## Calculated transverse speed of sound and mean nearest-neighbour distance of crystals of space group P4/mmm

All entries in the table below, the transverse speed of sound and mean nearest-neighbour distance of 8 crystals of space group P4/mmm, are results of calculations with PBE performed in VASP 6.6.1. These results say nothing about whether the crystals can all be made. Some of them exist only on paper.

```
crystal    transverse speed of sound (km/s)  mean nearest-neighbour distance (Å)
LiLaTi2O6                              4.23                               2.0908
BaCaSn2O6                              3.66                               2.2178
HfSiCN                                 3.61                               2.1593
Mg2TeS                                 3.12                               2.8083
NiRuSi2                                3.07                               2.4791
NiMo                                   3.05                               2.6370
MgSnS2                                 2.95                               2.7908
Ga2Co                                  2.74                               2.5047
```

In this set, no crystal exceeds LiLaTi2O6 in transverse speed of sound (4.23 km/s), and none falls below Ga2Co (2.74 km/s). The transverse speed of sound and the mean nearest-neighbour distance broadly run against each other: where the transverse speed of sound is higher, the mean nearest-neighbour distance is usually smaller. Compare Mg2TeS with Ga2Co. Although Mg2TeS has the higher transverse speed of sound (3.12 km/s versus 2.74 km/s), its mean nearest-neighbour distance of 2.8083 Å is larger than that of Ga2Co, which is 2.5047 Å.